The table below lists the calculated gap between filled and empty levels, defect formation energy, outward shift of the neighbours and maximum shift of a host atom of 10 selenium vacancies, obtained with r2SCAN in VASP.

| crystal | crystal structure | defect | gap between filled and empty levels (eV) | defect formation energy (eV) | mean outward shift of neighbours (Å) | max. shift of a host atom (Å) |
|---|---|---|---|---|---|---|
| Na2SeO4 | Fddd | Se vacancy, cell of 27 atoms | 2.36 | 10.6 | −0.371 | 0.372 |
| Be4TeSe3 | P-43m | Se vacancy, cell of 31 atoms | 1.71 | 5.3 | −0.089 | 0.111 |
| Cd3Se2S | P3m1 | Se vacancy (site 1 of 4), cell of 35 atoms | 1.35 | 3.0 | −0.499 | 0.775 |
| Cd4Hg2Se3S3 | Cm | Se vacancy (next to 3 Cd and 1 Hg), cell of 23 atoms | 1.30 | 2.1 | −0.214 | 1.925 |
| Al2GaInSe6 | R3 | Se vacancy (site 1 of 2), cell of 29 atoms | 0.96 | 2.1 | −0.022 | 1.306 |
| Sn3Se2S4 | – | Se vacancy, sheet, cell of 26 atoms | 0.94 | 1.7 | 0.081 | 0.571 |
| Zn6TeSe3S2 | P3m1 | Se vacancy (site 1 of 3), cell of 35 atoms | 0.80 | 4.0 | −0.320 | 0.645 |
| Pt2SnSe3S3 | – | Se vacancy (site 3 of 3), sheet, cell of 26 atoms | 0.45 | 2.1 | 0.053 | 0.215 |
| Sn4Se5S3 | Cm | Se vacancy (site 1 of 3), cell of 23 atoms | 0.41 | 1.3 | 0.051 | 0.559 |
| KPt2Se3 | R-3m | Se vacancy, cell of 23 atoms | 0.15 | 2.9 | −0.150 | 0.456 |

Of all entries, the Se vacancy in Sn3Se2S4 shows the largest outward shift of the neighbours, 0.081 Å, and the Se vacancy in Cd3Se2S the smallest, −0.499 Å. The outward shift of the neighbours and the defect formation energy tend to run counter to each other, with a larger outward shift of the neighbours generally accompanied by a lower defect formation energy.

The Se vacancy in Be4TeSe3 does not fit this tendency: its outward shift of the neighbours is larger than that of the Se vacancy in Cd3Se2S (−0.089 Å against −0.499 Å), yet its defect formation energy is higher (5.3 eV against 3.0 eV). The 3 crystals that contain tin have a mean outward shift of the neighbours of 0.062 Å, compared with −0.238 Å for the rest. All defects considered here are neutral. Their energies are for atoms exchanged with the pure elements.